The table below lists the defect formation energy and outward shift of the neighbours of 12 point defects in crystals that contain niobium, calculated with PBE in the unnamed code.

```
crystal     crystal structure                                                                          defect  defect formation energy (eV)  mean outward shift of neighbours (Å)
ZrNbN2                  P-6m2                                             Zr-on-Nb antisite, cell of 36 atoms                        −1.147                                  0.04
TaNbC                    C2/m  Ta-on-Nb antisite, +1.5% biaxial strain in the (11-20) plane, cell of 24 atoms                        −0.159                                 −0.01
Nb2W                    P-3m1      W-on-Nb antisite, +1% biaxial strain in the (0001) plane, cell of 27 atoms                        −0.110                                 −0.02
Ti2Ta2NbC5                 Cm                               Nb-on-Ti antisite (site 1 of 2), cell of 30 atoms                         0.755                                  0.02
Nb6BiSb                  Pm-3                                             Nb-on-Sb antisite, cell of 32 atoms                         1.207                                 −0.02
NbPS                     Immm                                                     P vacancy, cell of 29 atoms                         1.395                                 −0.01
NbCr2             cubic Laves                                                    Cr vacancy, cell of 23 atoms                         2.606                                 −0.08
NbReMoS6                    –                      S vacancy (next to 2 Mo and 1 Nb), sheet, cell of 26 atoms                         2.664                                 −0.01
Nb2Se3                 P2_1/m                                      Se vacancy (3-fold site), cell of 29 atoms                         2.923                                  0.03
TiNb3N4                 P-6m2                                                    Ti vacancy, cell of 31 atoms                         2.971                                  0.11
NbMo                     Cmmm                                                    Mo vacancy, cell of 31 atoms                         3.684                                 −0.02
Na2TaNbO6                  R3                                       O vacancy (site 2 of 2), cell of 39 atoms                         5.718                                  0.09
```

The largest outward shift of the neighbours in the table belongs to the Ti vacancy in TiNb3N4 (0.11 Å), the smallest to the Cr vacancy in NbCr2 (−0.08 Å). Sorting the crystals by defect formation energy does not bring out any consistent trend in the outward shift of the neighbours. All defects are treated as neutral, and their energies refer to atoms exchanged with the pure elements.